### The density and lattice parameter a of crystals with the Heusler structure

The table lists the density and lattice parameter a of 11 crystals with the Heusler structure, all calculated with vdW-DF-cx in VASP 6.6.1.

```
crystal  density (g/cm³)   a (Å)
MnCo2Si            7.711  5.5725
VCo2Si             7.402  5.6112
Lu2MgGa            8.410  7.0516
InNi2Sn            9.535  6.2527
LiZn2Au            9.540  6.1535
Co2WSi            11.519  5.7506
Lu2MgAl            7.395  7.1163
CrCo2Si            7.575  5.5781
Zn2AgAu           11.785  6.2616
Lu2MgTa           10.338  7.0921
AlGaNi2            7.500  5.7449
```

The density ranges from 7.395 g/cm³ for Lu2MgAl to 11.785 g/cm³ for Zn2AgAu. In this table, the lattice parameter a and the density show no clear relation. InNi2Sn and Zn2AgAu have nearly the same lattice parameter a, 6.2527 Å and 6.2616 Å, but clearly different densities: 9.535 g/cm³ and 11.785 g/cm³.